# Computed minimum direct gaps for crystals of space group Pm

The 9 crystals of space group Pm in the table below were treated with optB86b-vdW in VASP, and their calculated minimum direct gaps are listed. The geometries were taken from earlier relaxations performed with rVV10. The column for mean atomic mass requires no calculation, since it is fixed by the formula of each crystal.

| crystal | minimum direct gap (eV) | mean atomic mass (u) |
|---|---|---|
| Al4B4PN7 | 0.99 | 17.5 |
| WMoO6 | 2.36 | 47.0 |
| Ge4TeSeSO | 0.47 | 68.1 |
| GeSnSeS | 0.87 | 75.6 |
| Ge3SnTeSe3 | 0.70 | 87.6 |
| Sn4TeSeSO | 0.81 | 91.2 |
| Mo4Te3Se4S | 0.78 | 92.9 |
| Ge3SnTe2Se2 | 0.65 | 93.7 |
| Pb4TeSeSO | 1.01 | 135.4 |

For the crystals in the table, the minimum direct gap and the mean atomic mass appear to be unrelated. The minimum direct gap grows with each step down the group in the series Ge4TeSeSO 0.47 eV, Sn4TeSeSO 0.81 eV, Pb4TeSeSO 1.01 eV, in which all other elements are kept the same. At 2.36 eV, the minimum direct gap of WMoO6 is the largest in the set. The smallest value, 0.47 eV, belongs to Ge4TeSeSO. The mean minimum direct gap is 0.74 eV for the 6 crystals that contain tellurium and 1.41 eV for those that do not.